Using r2SCAN in VASP, minimum direct gaps were calculated for 13 crystals that contain gallium, and the table gives the results. All structures come from an earlier relaxation with PBEsol, a different method. Only the formula is needed for the mean atomic mass, so this column is not a calculated result.

| crystal | structure | mean atomic mass (u) | minimum direct gap (eV) |
|---|---|---|---|
| GaCu2BSe4 | I-4 | 65.4 | 1.4 |
| Lu2AlGaO6 | Cm | 54.3 | 2.8 |
| AlGa2InP4 | Cm | 50.6 | 1.6 |
| ScGaIn2N4 | R3m | 50.0 | 1.8 |
| LaYGa2O6 | I-42m | 46.3 | 4.2 |
| AlGaInN3 | P2_1 | 42.3 | 2.1 |
| Ga2InBN4 | Pm | 40.1 | 1.7 |
| AlGaCu2O4 | C2/m | 36.0 | 1.9 |
| Sc2Al2GaInN6 | C2 | 34.4 | 2.6 |
| Al2GaN3 | Pmmn | 27.6 | 3.5 |
| Mg2Sc2AlGaO8 | Pm | 25.9 | 4.4 |
| Al5GaN6 | P31m | 24.1 | 4.4 |
| Al7GaN8 | Cm | 23.2 | 4.5 |

Al7GaN8 shows the largest minimum direct gap here (4.5 eV), GaCu2BSe4 the smallest (1.4 eV). As a rule, a higher mean atomic mass goes with a smaller minimum direct gap in this table. Against the trend, the minimum direct gap of Lu2AlGaO6 (2.8 eV) is larger than that of Ga2InBN4 (1.7 eV), even though the mean atomic mass of Lu2AlGaO6 is higher, 54.3 u against 40.1 u.